# The elastic constant C11 and shear modulus of crystals that contain lanthanum

In the table, 8 crystals that contain lanthanum appear with their elastic constant C11 and shear modulus. Each value was calculated with SevenNet-0 in SevenNet.

| crystal | structure | C11 (GPa) | shear modulus (GPa) |
|---|---|---|---|
| La4InGe4Sn | P4/m | 69.7 | 16.9 |
| LaScO3 | cubic perovskite | 313.9 | 85.5 |
| La3AlO6 | R-3 | 197.8 | 37.3 |
| LaLuSc2O6 | P-3m1 | 227.0 | 59.1 |
| LaMnAs | P4/nmm | 72.5 | 19.4 |
| La4BiSb | I4mm | 63.2 | 14.7 |
| La2TiPbO6 | R-3 | 194.5 | 36.2 |
| LaFeS3 | cubic perovskite | 115.5 | 20.1 |

The order by shear modulus and the order by elastic constant C11 were identical for every crystal in the table. Taking only the 4 crystals that contain oxygen, we obtained a mean shear modulus of 54.5 GPa, compared with 17.8 GPa for all others.